Calculated density, mean nearest-neighbour distance, band gap and formation energy: crystals of space group Pm that contain nitrogen

For each of 9 crystals of space group Pm that contain nitrogen, the table gives density, mean nearest-neighbour distance, band gap and formation energy. These are PBE results obtained with CP2K 2026.2. Measured volumes are usually slightly smaller than those from PBE, so the densities here are likely slightly too low.

```
crystal       density (g/cm³)  mean nearest-neighbour distance (Å)  band gap (eV)  formation energy (eV/atom)
Ge3P2N2                  4.36                               2.0394            0.0                      0.2083
Ga2In2AsN3               6.04                               2.0882            0.0                     −0.0764
TaNb2CN2                 9.55                               2.1081            0.0                     −0.9124
Ti4Nb2C3N3               6.13                               2.1498            0.0                     −1.1802
NbMoCN                   8.26                               2.1898            0.0                     −0.5076
Hf4Nb2C3N3              11.51                               2.2333            0.0                     −1.3517
ZrHf3Nb2C3N3            10.39                               2.2356            0.0                     −1.3295
Zr4Nb2C3N3               7.16                               2.2727            0.0                     −1.2659
ZrHf3Si2N2               9.80                               2.3104            0.0                     −1.1517
```

The largest mean nearest-neighbour distance belongs to ZrHf3Si2N2, at 2.3104 Å. The smallest belongs to Ge3P2N2, at 2.0394 Å. The table shows a tendency toward a lower formation energy in crystals with a larger mean nearest-neighbour distance. Against the tendency: mean nearest-neighbour distance 2.3104 Å for ZrHf3Si2N2 and 2.2333 Å for Hf4Nb2C3N3, formation energy −1.1517 eV/atom and −1.3517 eV/atom. The formation energy of ZrHf3Si2N2 is thus higher despite its larger mean nearest-neighbour distance. Down one group, with the other element fixed, the mean nearest-neighbour distance does not change in one direction: Ti4Nb2C3N3 2.1498 Å, Zr4Nb2C3N3 2.2727 Å, Hf4Nb2C3N3 2.2333 Å.